Data on films with (001) faces: work function and density of states near the Fermi level

For 12 films with (001) faces, the work function and density of states near the Fermi level given here were obtained from r2SCAN+rVV10 calculations carried out with VASP. The crystal structures used here had been relaxed beforehand with PBEsol.

```
crystal      crystal structure    film  work function (eV)  DOS within 0.2 eV of the Fermi level (states/eV per atom)
WGe2(001)               I4/mmm   8.2 Å                4.71                                                      0.564
VNi2(001)                 Immm  11.3 Å                5.01                                                      1.157
Pt2Mo(001)                Immm   4.1 Å                5.77                                                      1.841
YSb(001)             rock salt  12.2 Å                4.12                                                      0.087
CuS2(001)                 Pa-3   8.6 Å                5.32                                                      0.557
AlMoB(001)                Cmcm   9.3 Å                4.44                                                      0.403
Cu(001)                    fcc  10.7 Å                4.65                                                      0.277
AuSb2(001)                Pa-3  13.3 Å                4.55                                                      0.355
TiGe2(001)                Fddd   8.7 Å                4.14                                                      0.851
Zr2N(001)               rutile   6.6 Å                3.13                                                      0.813
ReSi(001)                P2_13   4.8 Å                4.94                                                      0.546
TiSiGe(001)               C2/c  10.8 Å                4.02                                                      0.602
```

At one end of the range stands Pt2Mo(001), whose work function of 5.77 eV is the largest in the table, and at the other end Zr2N(001), with 3.13 eV. The values give no clear sign that the density of states near the Fermi level depends on the work function here. YSb(001) and TiGe2(001) have nearly the same work function, 4.12 eV and 4.14 eV, but clearly different values of the density of states near the Fermi level, 0.087 states/eV per atom and 0.851 states/eV per atom.